For 14 crystals of three elements, the minimum direct gap, effective electron mass and effective hole mass given below were obtained from rSCAN calculations performed with GPAW 26.7.0. All structures used here were relaxed beforehand with r2SCAN.

\begin{tabular}{lrrrr}
\hline
crystal & structure & minimum direct gap (eV) & electron mass (mₑ) & hole mass (mₑ) \\
\hline
Cs3AuSe & P6\_3/mmc & 2.09 & 0.586 & 3.08 \\
Cs3AuTe & P6\_3/mmc & 2.28 & 0.582 & 2.93 \\
YAl5N6 & P-3m1 & 1.57 & 0.572 & 0.49 \\
TaSbO5 & Pmc2\_1 & 2.80 & 0.490 & 1.89 \\
Al2GeSe & I-42d & 1.71 & 0.336 & 0.53 \\
Hf3Ge3N8 & P-6 & 2.04 & 0.331 & 1.37 \\
Al6As5P & Pm & 1.77 & 0.311 & 0.28 \\
YGa5N6 & P-3m1 & 1.30 & 0.270 & 0.99 \\
Ag3SCl & R3 & 1.23 & 0.245 & 2.11 \\
Ag3SI & R3 & 1.39 & 0.191 & 1.18 \\
Ga2CdSe4 & I-4 & 1.92 & 0.165 & 0.36 \\
KSnSb & P6\_3mc & 0.53 & 0.097 & 0.29 \\
Ga5As3P2 & Imm2 & 1.44 & 0.083 & 0.18 \\
In5As3P2 & Imm2 & 0.35 & 0.028 & 0.07 \\
\hline
\end{tabular}

Of all entries, Cs3AuSe shows the largest effective hole mass, 3.08 mₑ, and In5As3P2 the smallest, 0.07 mₑ. The effective electron mass tends to be larger where the effective hole mass is larger, although the trend is not strict. An exception is Ag3SCl: its effective hole mass (2.11 mₑ) is larger than that of YAl5N6 (0.49 mₑ), yet its effective electron mass (0.245 mₑ) is smaller than that of YAl5N6 (0.572 mₑ). The mean effective hole mass is 0.18 mₑ for the 3 crystals that contain phosphorus and 1.38 mₑ for the rest of the set.